The following mean nearest-neighbour distance, density and formation energy values were obtained from UPET calculations with PET-OMat-S. The set comprised 11 crystals that contain indium. The mean atomic mass column was taken from the formula, not from the calculations.

```
crystal             mean atomic mass (u)  mean nearest-neighbour distance (Å)  density (g/cm³)  formation energy (eV/atom)
InB2Sb3 (P3m1)                     83.62                                2.412              6.0                        0.39
In2NiCu2Ag (P-6m2)                 87.22                                2.612              8.9                        0.10
In2NiAgAu (P3m1)                  118.63                                2.706             10.1                       -0.07
Na2In3SnPb2 (Pmmm)                115.44                                3.350              6.9                       -0.11
In4SbAs3 (P3m1)                   100.73                                2.706              5.3                       -0.19
AlGaIn2As4 (I-4)                   78.25                                2.536              4.9                       -0.31
Al2Ga3InN6 (C2/m)                  38.50                                2.067              6.4                       -0.32
Al3In4As4P3 (R3m)                  66.63                                2.491              4.3                       -0.34
Al2InAsN2 (Imm2)                   45.29                                2.083              4.9                       -0.65
YAlInN3 (P4mm)                     45.45                                2.149              6.1                       -0.71
AlInB6N8 (Cm)                      19.92                                1.557              4.0                       -0.73
```

In most cases, the crystals with the higher mean atomic mass also showed the higher formation energy. The trend did not hold for Na2In3SnPb2 compared with InB2Sb3. Although Na2In3SnPb2 had the higher mean atomic mass (115.44 u versus 83.62 u), its formation energy (-0.11 eV/atom) was lower than that of InB2Sb3 (0.39 eV/atom).

Comparing YAlInN3 with Al2Ga3InN6 gave one more exception. For YAlInN3, the mean atomic mass was higher (45.45 u as opposed to 38.50 u), whereas the formation energy was lower (-0.71 eV/atom as opposed to -0.32 eV/atom). Of the entries, 6 contain aluminium. Their mean formation energy was -0.51 eV/atom, against 0.02 eV/atom for the others.